Mean nearest-neighbour distance and density of crystals of space group P2_1

Using MACE with MACE-MPA-0, the mean nearest-neighbour distance and density were calculated for 10 crystals of space group P2_1. The table below shows what came out. The mean atomic mass is given for reference. It follows from the formula and is not something the calculations produce.

```
crystal	mean nearest-neighbour distance (Å)	density (g/cm³)	mean atomic mass (u)
RhIrSb2Se2	2.58	9.5	116.10
IrMoGe2	2.49	11.9	108.36
PdPtSiGe	2.48	10.6	100.55
InNi2Sb	2.59	8.7	88.49
CoAuAs2S2	2.36	7.7	78.31
Pd2TeS3	2.45	6.4	72.77
CrFeSiGe	2.33	7.0	52.14
Ni4Si3Ge	2.30	6.5	48.96
FeNiSi2	2.29	6.6	42.68
CrCoSi2	2.31	6.0	41.77
```

Among these crystals, the mean nearest-neighbour distance is largest for InNi2Sb, where it reaches 2.59 Å. It is smallest for FeNiSi2, at 2.29 Å. As a rule, crystals with a higher mean atomic mass also have a larger mean nearest-neighbour distance, though the rule does not hold in every case. One exception is given by IrMoGe2 and InNi2Sb, with values of mean atomic mass of 108.36 u and 88.49 u and values of mean nearest-neighbour distance of 2.49 Å and 2.59 Å. Here the crystal with the higher mean atomic mass, IrMoGe2, has the smaller mean nearest-neighbour distance.